**Calculated density of states near the Fermi level and work function across films that contain selenium**

For 6 films that contain selenium, the table reports density of states near the Fermi level and work function. All entries come from PBEsol calculations run in Quantum ESPRESSO.

```
crystal,crystal structure,film,DOS within 0.2 eV of the Fermi level (states/eV per atom),work function (eV)
FeSe(10-10),–,"10 Å, Se at the surface",1.116,4.982
Fe2TeSe(100),Pmmn,5.8 Å,1.035,4.648
NiSe(11-20),R3m,4.9 Å,0.720,4.899
PtTeSe(11-20),P3m1,7.9 Å,0.665,5.052
Cu2GeSe4(101),I-42m,14.3 Å,0.656,5.395
LiNiSeS(11-20),P3m1,6.9 Å,0.516,4.894
```

At 5.395 eV, the work function of Cu2GeSe4(101) is the largest listed. Fe2TeSe(100) sits at the other end with 4.648 eV. No clear relation between density of states near the Fermi level and work function appears in this table.